## Crystals that contain indium: heat capacity at 300 K and volume per atom

The following table gives heat capacity at 300 K and volume per atom for 15 crystals that contain indium. Each value is a calculated one. The method is PET-OMAD-S, and the program is UPET.

| crystal | isobaric heat capacity at 300 K (J/(K·mol of atoms)) | volume per atom (Å³) |
|---|---|---|
| In2Si2O7 (C2/m) | 17.3 | 12.1 |
| InSb (wurtzite) | 24.2 | 34.6 |
| Cs2InAgCl6 (Fm-3m) | 25.3 | 28.0 |
| Ga2InP3 (Imm2) | 22.3 | 21.8 |
| GaInAs2 (R3m) | 23.7 | 25.5 |
| Sc6InSnC2 (Fm-3m) | 21.8 | 18.1 |
| GaIn3Sb4 (P-43m) | 24.2 | 33.0 |
| Sc6In2CN (Fm-3m) | 21.9 | 17.7 |
| Sc3InN4 (I4/mmm) | 19.9 | 11.5 |
| Sc2AlInN4 (R-3m) | 19.5 | 10.8 |
| YInAu2 (Heusler) | 25.4 | 20.4 |
| In2PN (P3m1) | 21.6 | 20.2 |
| Al3InP4 (I-42m) | 21.3 | 21.6 |
| HfInAu2 (Heusler) | 25.3 | 18.7 |
| LiIn2AgTe4 (I-4) | 24.1 | 32.7 |

The heat capacity at 300 K tends to follow the volume per atom. When the volume per atom is larger, the heat capacity at 300 K is mostly higher. LiIn2AgTe4 and YInAu2 break the pattern. The volume per atom is 32.7 Å³ for LiIn2AgTe4 and 20.4 Å³ for YInAu2. The heat capacity at 300 K is 24.1 J/(K·mol of atoms) for LiIn2AgTe4 and 25.4 J/(K·mol of atoms) for YInAu2, so that of LiIn2AgTe4 is lower. Crystals that contain nitrogen number 4. On average their heat capacity at 300 K is 20.7 J/(K·mol of atoms), against 23.2 J/(K·mol of atoms) for the others.